# Reading a table of band gap and mean nearest-neighbour distance for sheets that contain germanium

Here we look at 10 sheets that contain germanium. For each one, the band gap and mean nearest-neighbour distance were computed with PW91, using GPAW 26.7.0, and the results are collected in the table.

\begin{tabular}{lrr}
\hline
crystal & band gap (eV) & mean nearest-neighbour distance (Å) \\
\hline
GeSnSe3S & 0.3 & 2.558 \\
GeS & 1.7 & 2.423 \\
Sc2GeTe2Se2 & 0.4 & 2.726 \\
Mg2GeBr6 & 3.1 & 2.714 \\
GeSeS & 0.0 & 2.494 \\
GeI2 & 2.1 & 3.032 \\
Ge6TeS5 & 1.2 & 2.452 \\
Ge2TeS & 1.1 & 2.508 \\
Ge6Te5S & 1.0 & 2.642 \\
GeTe & 0.9 & 2.733 \\
\hline
\end{tabular}

Scanning the band gap column, you will find the largest value for Mg2GeBr6, at 3.1 eV, and the smallest for GeSeS, at 0.0 eV. Knowing the mean nearest-neighbour distance of a crystal in this table tells you little about its band gap. Splitting the table helps here. Crystals that contain selenium, 3 in all, average 0.2 eV in band gap, and the rest average 1.6 eV.